## Volume per atom and density for crystals of space group P-4m2

For 9 crystals of space group P-4m2, the table lists volume per atom and density as calculated at the PBE level in GPAW.

| crystal | volume per atom (Å³) | density (g/cm³) |
|---|---|---|
| HfVO4 | 10.47 | 7.8 |
| Hf3GeO8 | 11.16 | 9.1 |
| Al4Cu11Ag | 13.00 | 7.3 |
| Ba3Na2SrLi2H12 | 13.61 | 3.5 |
| NbV5Ga2 | 14.44 | 7.0 |
| AlIn3P4 | 24.83 | 4.1 |
| AlSbP2 | 25.31 | 3.5 |
| In4Sb3As | 34.37 | 5.4 |
| Cs2Sn2Br3Cl3 | 38.17 | 3.7 |

I find the largest value of volume per atom for Cs2Sn2Br3Cl3, 38.17 Å³, and the smallest for HfVO4, 10.47 Å³. Crystals with a higher density mostly have a smaller volume per atom. In4Sb3As goes against this. Its density is higher than that of Ba3Na2SrLi2H12 (5.4 g/cm³ against 3.5 g/cm³), yet its volume per atom is larger (34.37 Å³ against 13.61 Å³). I attribute the higher density of In4Sb3As to its heavier atoms: the mean atomic mass is 112 u for In4Sb3As and 29 u for Ba3Na2SrLi2H12. Density is the mean atomic mass over the volume per atom, so this difference outweighs the larger volume per atom of In4Sb3As.